**Crystals of two elements: density of states near the Fermi level and maximum atomic spin moment**

We calculate the density of states near the Fermi level and maximum atomic spin moment of 8 crystals of two elements with LDA in GPAW 26.7.0 and collect the values in the table below. The structures come from a prior relaxation with PBEsol. Unlike the other columns, the mean atomic mass follows directly from the formula.

```
crystal  structure  DOS within 0.2 eV of the Fermi level (states/eV per atom)  mean atomic mass (u)  max. spin moment of an atom (μB)
MnNi     CsCl type                                                      0.893                  56.8                              3.25
FeNi     CsCl type                                                      1.647                  57.3                              2.59
FeCo          Cmme                                                      1.293                  57.4                              2.35
Ni5Cu3        R-3m                                                      1.270                  60.5                              0.33
Fe2Ge     P6_3/mmc                                                      1.036                  61.4                              2.10
Co5Pd2        C2/m                                                      1.072                  72.5                              1.75
Fe2Pb     P6_3/mmc                                                      1.108                 106.3                              2.50
NiAu          C2/m                                                      1.222                 127.8                              0.31
```

Crystals with a higher mean atomic mass mostly have a smaller maximum atomic spin moment. Fe2Pb breaks the pattern relative to Ni5Cu3. Its mean atomic mass is higher (106.3 u against 60.5 u), and still its maximum atomic spin moment is larger (2.50 μB against 0.33 μB).